Young's modulus, refractive index and Poisson's ratio of crystals of space group I-4

The table lists Young's modulus, refractive index and Poisson's ratio for 9 crystals of space group I-4. All values were calculated with r2SCAN in the unnamed plane-wave code.

| crystal | Young's modulus (GPa) | long-wavelength refractive index | Poisson's ratio |
|---|---|---|---|
| GaAg2BSe4 | 41.30 | 2.82 | 0.397 |
| Mg2SiSnN4 | 214.06 | 2.19 | 0.274 |
| ZnIn2Se4 | 48.94 | 2.60 | 0.268 |
| MgGa2Te4 | 42.43 | 2.75 | 0.261 |
| Al5AsP4 | 126.53 | 2.74 | 0.259 |
| Si5GeN8 | 387.62 | 2.13 | 0.255 |
| InPS4 | 32.96 | 2.26 | 0.252 |
| GaPO4 | 47.67 | 1.54 | 0.196 |
| AlPO4 | 50.59 | 1.45 | 0.104 |

For GaAg2BSe4 the refractive index is 2.82, the highest value here. For AlPO4 it is 1.45, the lowest value. In most cases, the crystal with the higher Poisson's ratio also has the higher refractive index. Compare Mg2SiSnN4 with Al5AsP4. The Poisson's ratio is 0.274 for Mg2SiSnN4 and 0.259 for Al5AsP4. The refractive index is 2.19 for Mg2SiSnN4 and 2.74 for Al5AsP4, so Mg2SiSnN4 has the lower refractive index despite its higher Poisson's ratio. Mean refractive index: 2.00 for the 4 crystals that contain phosphorus, 2.50 for the rest.